Logged here are 9 crystals of the WC type with their elastic constant C11, elastic constant C13 and Young's modulus, computed at the PBE level using the unnamed plane-wave code.

```
crystal  C11 (GPa)  C13 (GPa)  Young's modulus (GPa)
CaEu         27.03       4.22                  20.82
HfMn        132.18      60.45                  80.22
ZrTe        130.36      79.91                 141.03
CoCu        290.94      86.17                 174.76
VN          623.22     124.74                 618.67
NbAs        224.33     129.94                 244.98
NbC         452.66     133.95                 259.74
NbP         262.08     143.86                 280.84
MoN         604.75     217.52                 438.94
```

Of the crystals listed, VN has the highest Young's modulus, at 618.67 GPa, whilst CaEu has the lowest, at 20.82 GPa. Taken across the table, the crystals with the higher elastic constant C11 mostly show the higher Young's modulus too. HfMn goes against this: its elastic constant C11 is higher than that of ZrTe (132.18 GPa against 130.36 GPa), yet its Young's modulus is lower (80.22 GPa against 141.03 GPa).